# Density of states near the Fermi level and Fermi velocity across crystals of space group P4/mmm

So we have 12 crystals of space group P4/mmm. For each, the table shows the density of states near the Fermi level and Fermi velocity, calculated with revPBE. The code was Elk. The structures weren't relaxed with the same method. That was done beforehand with PBEsol.

| crystal | DOS within 0.2 eV of the Fermi level (states/eV per atom) | mean Fermi velocity (×10⁵ m/s) |
|---|---|---|
| Al2NiCu | 0.22 | 9.3 |
| Zr2CN | 0.25 | 8.1 |
| Al2CuRu | 0.30 | 6.5 |
| Al2Ir | 0.32 | 8.6 |
| Zr2BC | 0.35 | 6.8 |
| Zr2CO | 0.36 | 7.5 |
| TiNbCN | 0.38 | 7.2 |
| Nb2CN | 0.42 | 8.3 |
| FeNi | 0.62 | 4.7 |
| Ti2CuRu | 0.94 | 2.7 |
| NbRu | 1.16 | 4.7 |
| NiPt | 1.48 | 3.3 |

Put the Fermi velocity next to the density of states near the Fermi level. Mostly, when one goes up, the other goes down. The trend isn't perfect. Compare Nb2CN with Al2CuRu. Fermi velocity: 8.3 ×10⁵ m/s and 6.5 ×10⁵ m/s. Density of states near the Fermi level: 0.42 states/eV per atom and 0.30 states/eV per atom. So Nb2CN has the higher Fermi velocity, but its density of states near the Fermi level is higher. Which crystal has the highest density of states near the Fermi level? That's NiPt, at 1.48 states/eV per atom. The lowest belongs to Al2NiCu, at 0.22 states/eV per atom.